The table lists the density of states near the Fermi level and Fermi velocity of 12 crystals of two elements, which we calculate with WC in FLEUR. A relaxation with PBEsol precedes these calculations and fixes the structures. Unlike the other columns, the mean atomic mass results from the formula alone.

```
crystal  structure  DOS within 0.2 eV of the Fermi level (states/eV per atom)  mean atomic mass (u)  mean Fermi velocity (×10⁵ m/s)
W3Mo          P2/m                                                      0.496                161.87                           7.387
ScAu2       I4/mmm                                                      0.353                146.30                           5.752
PtGe      wurtzite                                                      0.420                133.86                           3.925
LaI      NiAs type                                                      0.558                132.91                           3.892
WP         WC type                                                      0.379                107.41                           6.866
NbPd3       I4/mmm                                                      0.466                103.04                           4.597
NbRu     CsCl type                                                      1.531                 96.99                           3.451
MoGe2       I4/mmm                                                      0.238                 80.40                           4.001
HfAl3       I4/mmm                                                      0.319                 64.86                           6.417
LiAs        P4/mmm                                                      0.249                 40.93                          13.456
CuO       wurtzite                                                      1.115                 39.77                           2.283
Al2Ni         Immm                                                      0.272                 37.55                           7.537
```

The Fermi velocity is highest for LiAs, at 13.456 ×10⁵ m/s, and lowest for CuO, at 2.283 ×10⁵ m/s. The Fermi velocity and the density of states near the Fermi level tend to run in opposite directions: where the Fermi velocity is higher, the density of states near the Fermi level is usually lower. A comparison of W3Mo and MoGe2 runs against this tendency. W3Mo has the higher Fermi velocity of the two (7.387 ×10⁵ m/s against 4.001 ×10⁵ m/s), while its density of states near the Fermi level (0.496 states/eV per atom) is higher than that of MoGe2 (0.238 states/eV per atom).